The table gives calculated volume per atom and density for 9 crystals of two elements. The calculations were done in UPET at the PET-OMat-S level. Only the mean atomic mass is not a calculated result here. It follows from the formula alone.

```
crystal  structure  volume per atom (Å³)  mean atomic mass (u)  density (g/cm³)
Hg3Sb2       Pn-3m                32.589                169.06            8.614
SrGa4       I4/mmm                21.856                 73.30            5.569
PrMg2     I4_1/amd                27.527                 63.17            3.811
NaGa4       I4/mmm                20.782                 60.38            4.824
MnCo3         C2/m                10.915                 57.93            8.814
VS            Pnma                13.579                 41.50            5.075
Nb2O5         Pmm2                13.044                 37.97            4.834
ScAl         Fd-3m                19.625                 35.97            3.043
BH3      ReO3 type                 5.540                  3.46            1.037
```

- The volume per atom ranges from 5.540 Å³ for BH3 up to 32.589 Å³ for Hg3Sb2.
- In general, the mean atomic mass and the volume per atom go up together, although not in every case.
- One case that goes against this is MnCo3 compared with ScAl. With a mean atomic mass of 57.93 u against 35.97 u, MnCo3 has the higher mean atomic mass, but its volume per atom of 10.915 Å³ is smaller than the 19.625 Å³ of ScAl.